For 19 crystals that contain vanadium, the density and volume per atom were computed with TM in VASP 6.6.1. The table shows them. For completeness: the mean atomic mass is derived from the formula alone. Calculations of this kind do not show whether all of these crystals can be made, and some of them exist only on paper.

| crystal | structure | mean atomic mass (u) | density (g/cm³) | volume per atom (Å³) |
|---|---|---|---|---|
| V2In | I4/mmm | 72.2 | 7.62 | 15.744 |
| Ta2NbVN4 | Pmm2 | 70.2 | 11.32 | 10.298 |
| VCuO2 | P6_3/mmc | 36.6 | 5.99 | 10.158 |
| Ti7VC4 | R3m | 36.2 | 4.65 | 12.912 |
| TaV2N3 | R32 | 54.1 | 9.59 | 9.371 |
| VN | WC type | 32.5 | 6.30 | 8.553 |
| MgVO3 | Cmcm | 24.6 | 2.93 | 13.987 |
| VZnO3 | Cmcm | 32.9 | 3.85 | 14.178 |
| VWB2 | Amm2 | 64.1 | 11.03 | 9.651 |
| VCrB2 | Amm2 | 31.1 | 6.05 | 8.548 |
| ScVO4 | Cmcm | 26.6 | 3.39 | 13.035 |
| VAu | P4/nmm | 124.0 | 13.51 | 15.237 |
| TiVB2 | Amm2 | 30.1 | 5.16 | 9.680 |
| VAlO4 | Cmcm | 23.7 | 3.66 | 10.727 |
| ZrV3CN3 | Amm2 | 37.3 | 6.38 | 9.690 |
| VPb2O4 | I4/mmm | 75.6 | 9.25 | 13.569 |
| MgV2ZnO6 | Amm2 | 28.8 | 3.39 | 14.084 |
| Sr2VO4 | I4/mmm | 41.5 | 5.22 | 13.195 |
| VGaO4 | Cmcm | 30.8 | 4.45 | 11.483 |

I see no clear link between the density and the volume per atom here. For reference, the density in g/cm³ is 1.6605 times the mean atomic mass in u over the volume per atom in Å³.